### On the elastic constant C12 and density of crystals of four elements

The following table contains the elastic constant C12 and density of 10 crystals of four elements. These values were obtained by calculation with r2SCAN+rVV10, run in VASP 6.6.1.

| crystal | C12 (GPa) | density (g/cm³) |
|---|---|---|
| BaGaO2F (P4/mmm) | 133.68 | 6.705 |
| AlGa2SbAs2 (P3m1) | 41.42 | 4.937 |
| MgCdHgTe3 (P3m1) | 33.00 | 5.800 |
| Ba2NiMoO6 (Fm-3m) | 109.46 | 6.761 |
| InBSbP (R3m) | 41.94 | 5.319 |
| CuAgPdSn (F-43m) | 136.38 | 10.265 |
| InCuAgPd (F-43m) | 136.72 | 10.273 |
| BaSrTi2O6 (Fm-3m) | 112.21 | 5.625 |
| AlGa2SbP2 (P3m1) | 43.87 | 4.250 |
| PtSnSe2S2 (P3m1) | 44.59 | 6.628 |

- On the whole, where the density was higher, the elastic constant C12 was higher too.
- This tendency did not hold for MgCdHgTe3 and AlGa2SbP2. Although MgCdHgTe3 had the higher density (5.800 g/cm³ against 4.250 g/cm³), its elastic constant C12 of 33.00 GPa was lower than the 43.87 GPa of AlGa2SbP2.
- Another such case was found for PtSnSe2S2 and BaSrTi2O6. Of the two, PtSnSe2S2 had the higher density, at 6.628 g/cm³ compared with 5.625 g/cm³ for BaSrTi2O6, but its elastic constant C12 was lower, at 44.59 GPa against 112.21 GPa.
- The highest elastic constant C12 in the table was that of InCuAgPd (136.72 GPa), and the lowest was that of MgCdHgTe3 (33.00 GPa).
- The crystals BaGaO2F and PtSnSe2S2 had nearly the same density (6.705 g/cm³ and 6.628 g/cm³) but clearly different values of elastic constant C12 (133.68 GPa and 44.59 GPa).
- A mean elastic constant C12 of 42.41 GPa was found for the 3 crystals that contain antimony, against 100.86 GPa for the rest.